## Formation energy and maximum atomic spin moment of crystals of space group C2/m that contain gallium

The values in the table are computed ones: the formation energy and maximum atomic spin moment of 17 crystals of space group C2/m that contain gallium, from PBE runs in VASP.

```
crystal        formation energy (eV/atom)  max. spin moment of an atom (μB)
Mn2Ga7Cd3                          -0.023                               1.5
AlGaFe2F10                         -2.555                               3.7
CrGa8W                              0.097                               2.0
Zn2GaCo2Pd5                        -0.250                               1.7
Ga10Fe9Au2                         -0.142                               2.3
CrGa4                               0.072                               2.6
Mn4AlGaP4                          -0.229                               0.6
V9Al2Ga10                          -0.181                               0.0
Y6Ga15In2Co5                       -0.453                               0.3
Mn4AlGaC4                           0.279                               2.3
Mn4AlGaB4                          -0.399                               0.5
GdGaO3                             -2.529                               6.8
V9Al4Ga8                           -0.171                               0.0
Y2Ga3Fe14C2                        -0.150                               2.4
Cr2GaAuO4                          -1.416                               2.8
Al2Ga3Ni2Pd11                      -0.538                               0.0
Zn2Ga7Ni4                          -0.249                               0.0
```

We looked for a trend between the maximum atomic spin moment and the formation energy here and found none worth stating.